In the table that follows, 7 crystals of space group C2 are listed together with their density, effective hole mass and band gap, as calculated with PBE in VASP.

| crystal | density (g/cm³) | hole mass (mₑ) | band gap (eV) |
|---|---|---|---|
| LaB3O6 | 3.732 | 3.443 | 4.803 |
| ScGaSi2O7 | 3.808 | 2.226 | 3.988 |
| Si2SnS6 | 2.765 | 1.764 | 1.447 |
| Y2Sc3AlN6 | 4.782 | 0.672 | 0.493 |
| Al2Ga3In3P8 | 3.898 | 0.215 | 1.351 |
| Ga3In2N5 | 6.331 | 0.170 | 0.518 |
| Al3GaIn2Sb6 | 4.788 | 0.059 | 0.319 |

The density and the effective hole mass are broadly related in the opposite sense, a higher density usually going with a smaller effective hole mass. Comparison of LaB3O6 with Si2SnS6 shows a departure from this pattern. The density of LaB3O6 is higher (3.732 g/cm³ compared with 2.765 g/cm³), whereas its effective hole mass is larger (3.443 mₑ compared with 1.764 mₑ). Volumes obtained with PBE are usually slightly larger than the measured ones, so the densities come out slightly too low. Calculations of this kind do not show whether all of these crystals can be made, and some of them exist only on paper.